**Calculated density and mean nearest-neighbour distance of crystals that contain antimony**

This table covers 16 crystals that contain antimony. The density and mean nearest-neighbour distance shown for each were computed with LDA, and the runs were done in VASP 6.6.1.

| crystal | density (g/cm³) | mean nearest-neighbour distance (Å) |
|---|---|---|
| CdSb (Pbca) | 7.0 | 2.77 |
| In6Sb5As (P3m1) | 5.8 | 2.75 |
| AlInSbP (Cm) | 4.6 | 2.48 |
| Li2Zn2InSb (R3m) | 5.5 | 2.68 |
| Ga2In2SbAs3 (Pmm2) | 5.7 | 2.52 |
| In2SbP (P3m1) | 5.5 | 2.60 |
| AlGa2In3Sb6 (Pm) | 5.6 | 2.68 |
| AlIn2SbAs2 (Imm2) | 5.3 | 2.58 |
| Ga5SbAs2P2 (I-4m2) | 5.1 | 2.41 |
| AlBSb2 (P-4m2) | 5.1 | 2.40 |
| AlGaSbP (P3m1) | 4.4 | 2.42 |
| Al6SbAs3N2 (P3m1) | 4.0 | 2.18 |
| AlIn3Sb4 (P3m1) | 5.5 | 2.74 |
| In4Bi3Sb (I4mm) | 8.9 | 3.04 |
| Al3Ga5Sb3As2N3 (P3m1) | 5.3 | 2.20 |
| AlGaSbAs (Pm) | 4.8 | 2.49 |

The density and the mean nearest-neighbour distance tend to move in the same direction here, so crystals with a higher density generally have a larger mean nearest-neighbour distance. One exception is Al3Ga5Sb3As2N3, with a density of 5.3 g/cm³ and a mean nearest-neighbour distance of 2.20 Å, compared with AlInSbP, with a density of 4.6 g/cm³ and a mean nearest-neighbour distance of 2.48 Å. Its density is higher, but its mean nearest-neighbour distance is smaller. Taking only the 9 crystals that contain aluminium, the mean density is 5.0 g/cm³. The remaining crystals average 6.2 g/cm³. LDA tends to give slightly smaller volumes than measurements do, and hence slightly higher densities.